Shown below are 11 crystals of space group C2/m with their Young's modulus and bulk modulus. All values were calculated with PET-OMAD-S using UPET 0.3.1.

```
crystal     Young's modulus (GPa)  bulk modulus (GPa)
TiMo3N4                    497.54               320.2
ZrSi4GeN8                  426.67               255.7
TiNbN2                     322.82               277.0
W2Mo5                      267.56               270.2
Y6GaInN8                   196.24               164.3
TiO2                       166.32               185.5
CaLaAg4Ge4                  91.26                79.0
SrCaCd4As4                  73.07                51.3
TiSn3Se4S4                  55.92                36.2
Mg3SbAs                     53.59                47.5
Mg3Sb2                      50.92                45.3
```

Of the crystals in the table, TiMo3N4 has the highest bulk modulus at 320.2 GPa, and TiSn3Se4S4 has the lowest, at 36.2 GPa. The bulk modulus generally follows the Young's modulus. A higher Young's modulus usually comes with a higher bulk modulus, though not in every case. The trend does not hold everywhere. Compared with TiNbN2, ZrSi4GeN8 has a higher Young's modulus (426.67 GPa against 322.82 GPa), but its bulk modulus is lower (255.7 GPa against 277.0 GPa). A mean bulk modulus of 254.3 GPa is found for the 4 crystals that contain nitrogen, against 102.1 GPa for all other entries.